Calculated density of states near the Fermi level and net spin moment per atom for crystals of four elements

We calculate the density of states near the Fermi level and net spin moment per atom of 8 crystals of four elements with LDA in VASP and collect the values in the table below. A relaxation with PBE provides the crystal structures used here. The mean atomic mass does not come from the calculations. It follows from the formula.

| crystal | structure | DOS within 0.2 eV of the Fermi level (states/eV per atom) | net moment per atom (μB) | mean atomic mass (u) |
|---|---|---|---|---|
| TiMnPb2O6 | P4/mmm | 0.176 | 0.30 | 61.32 |
| Ba2VBiO6 | P4/mmm | 0.232 | 0.00 | 63.06 |
| Sr2NbRuO6 | I4/m | 0.381 | 0.10 | 46.52 |
| NaLaVO4 | I4mm | 0.501 | 0.11 | 39.55 |
| Sr2TiMoS6 | I4/m | 0.513 | 0.00 | 51.14 |
| SrZrTi2O6 | R32 | 0.601 | 0.11 | 37.06 |
| NaLaRu2O6 | P4/mmm | 0.738 | 0.00 | 46.00 |
| MnFeCoPd | P4mm | 1.310 | 1.96 | 69.03 |

Across these crystals, the mean atomic mass does not follow the net spin moment per atom in any clear way.